Each row of the table is one of 12 crystals of two elements. The columns give the density, linear thermal expansion coefficient at 300 K, Grüneisen parameter and elastic constant C11. All entries were obtained with PET-OMAD-S in UPET 0.3.1.

```
crystal  structure  density (g/cm³)  linear thermal expansion at 300 K (×10⁻⁶/K)  Grüneisen parameter at 300 K  C11 (GPa)
SiC       wurtzite            3.215                                         2.49                          0.73     490.25
SnO2      I4_1/amd            6.078                                         4.30                          0.84     286.83
SrB6         Pm-3m            3.481                                         5.52                          1.00     388.05
Bi4Te3        R-3m            8.611                                        13.59                          1.17      51.81
Ti2Ag       I4/mmm            6.820                                        11.38                          1.49     165.12
ZrTe       WC type            7.764                                         9.06                          1.55     144.28
Be5Pd        F-43m            4.767                                        11.92                          1.59     311.76
ZnNi        P4/mmm            8.971                                        11.57                          1.66     252.70
AlMo3        Pm-3n            8.786                                         6.08                          1.66     454.64
PtSn     NiAs type           13.030                                         9.90                          1.96     173.31
LuPd     CsCl type           11.938                                        15.68                          2.28     144.93
GaRh     CsCl type           10.748                                        12.85                          2.46     241.08
```

No crystal in the table exceeds the density of PtSn, which is 13.030 g/cm³. None falls below that of SiC, which is 3.215 g/cm³. The Grüneisen parameter and the density tend to rise together. This holds for most, though not necessarily all, entries. An exception appears with Be5Pd and Bi4Te3. With 1.59, Be5Pd has the larger Grüneisen parameter, while Bi4Te3 has 1.17. The density of Be5Pd, 4.767 g/cm³, is lower than the 8.611 g/cm³ of Bi4Te3. GaRh and PtSn likewise contradict the tendency. Of the two, GaRh has the larger Grüneisen parameter (2.46 versus 1.96). The density of GaRh (10.748 g/cm³) is still lower than that of PtSn (13.030 g/cm³).